Below are substitution energy and maximum gap near the Fermi level of 12 yttrium-doped crystals. All values were calculated with r2SCAN in the unnamed plane-wave code.

| crystal | crystal structure | defect | substitution energy (eV) | max. gap near the Fermi level (eV) |
|---|---|---|---|---|
| ScTaO4 | P2/c | Y-doped, cell of 24 atoms | -0.13 | 4.675 |
| ZrO2 | P4_2/nmc | Y-doped, cell of 24 atoms | 2.48 | 4.563 |
| Sc2O3 | C2/m | Y-doped, cell of 45 atoms | 0.09 | 4.092 |
| BaSb2O6 | P-31m | Y-doped, cell of 54 atoms | 1.12 | 3.513 |
| La2Ti2O7 | Cmc2_1 | Y-doped, cell of 44 atoms | -0.16 | 3.357 |
| CsCaH3 | R-3m | Y-doped, −1% biaxial strain in the (111) plane, cell of 35 atoms | 0.99 | 3.220 |
| RbLaS2 | R-3m | Y-doped, cell of 28 atoms | 0.17 | 2.956 |
| BaTiO3 | P4mm | Y-doped, cell of 40 atoms | -0.32 | 2.472 |
| SrTiO3 | cubic perovskite | Y-doped, cell of 40 atoms | 3.61 | 2.266 |
| In2S3 | R-3c | Y-doped, cell of 30 atoms | -3.86 | 1.188 |
| Sc4C3 | I-43d | Y-doped, cell of 56 atoms | 0.77 | 0.589 |
| ScN | rock salt | Y-doped, cell of 54 atoms | 1.02 | 0.340 |

Between the substitution energy and the maximum gap near the Fermi level of these crystals no clear connection appears. The largest maximum gap near the Fermi level belongs to Y-doped ScTaO4 (4.675 eV), the smallest to Y-doped ScN (0.340 eV).

All defects are neutral, and their energies are for atoms exchanged with the pure elements.